## Crystals of space group P-6m2 that contain sulfur: computed lattice parameter a and effective electron mass

For 10 crystals of space group P-6m2 that contain sulfur, the lattice parameter a and effective electron mass given here come from PBE+D3(BJ) calculations run in GPAW.

```
crystal    a (Å)  electron mass (mₑ)
Ga4SeS3     3.65                0.18
Al4SeS3     3.59                0.53
WMo3Se2S6   3.18                0.59
Ga4Se3S     3.74                0.17
WSeS        3.21                0.56
GaInS2      3.73                0.16
WMo3S8      3.15                0.59
Al4Se3S     3.69                0.68
Mo2Se3S     3.24                0.67
In2SeS      3.95                0.10
```

Crystals with a larger effective electron mass mostly have a smaller lattice parameter a, though not without exception. Compare Al4Se3S with WSeS: the effective electron mass is 0.68 mₑ against 0.56 mₑ, while the lattice parameter a is 3.69 Å against 3.21 Å, so the lattice parameter a of Al4Se3S is larger despite its larger effective electron mass. The lattice parameter a ranges from 3.15 Å for WMo3S8 to 3.95 Å for In2SeS.